## Maximum zone-centre phonon frequency without LO shift, volume per atom and shear modulus of crystals that contain chlorine

Using UPET with PET-OMAD-S+D3(BJ), I obtained maximum zone-centre phonon frequency without LO shift, volume per atom and shear modulus for 13 crystals that contain chlorine. These are listed in the table.

| crystal | structure | max. phonon at Γ, no LO shift (cm⁻¹) | volume per atom (Å³) | shear modulus (GPa) |
|---|---|---|---|---|
| YScCl6 | R3 | 319.42 | 26.01 | 8.1 |
| Cs2Sn2Br3Cl3 | P4mm | 213.16 | 34.42 | 10.4 |
| CsRbSn2Cl6 | P4/mmm | 252.68 | 32.11 | 10.6 |
| Cd3Bi2S2Cl8 | C2/m | 354.68 | 24.56 | 12.9 |
| CaMg2Cl6 | C2/m | 348.62 | 22.56 | 13.6 |
| Mg2CdCl6 | C2/m | 352.22 | 21.80 | 13.9 |
| Mg2ZnCl6 | C2/m | 367.95 | 20.58 | 13.9 |
| Mg3Bi2S2Cl8 | C2/m | 471.71 | 23.00 | 14.3 |
| Zn2NCl | R3m | 608.06 | 15.68 | 14.5 |
| Zn2NCl | P3m1 | 606.21 | 15.70 | 15.2 |
| Zn3Bi2S2Cl8 | C2/m | 405.60 | 22.40 | 16.1 |
| Zn2PCl | P3m1 | 380.96 | 20.82 | 17.1 |
| NaLiCl2 | P4/mmm | 270.79 | 18.44 | 21.2 |

Sorting by volume per atom shows a tendency: the crystals with a larger volume per atom mostly have a lower shear modulus. This does not hold for Zn3Bi2S2Cl8 and Mg2ZnCl6. Although Zn3Bi2S2Cl8 has the larger volume per atom (22.40 Å³ against 20.58 Å³), its shear modulus of 16.1 GPa is higher than that of Mg2ZnCl6, 13.9 GPa. Of all the crystals, NaLiCl2 has the highest shear modulus, at 21.2 GPa, and YScCl6 has the lowest, at 8.1 GPa. Some of these crystals exist only on paper, and calculations like these do not show whether they can all be made.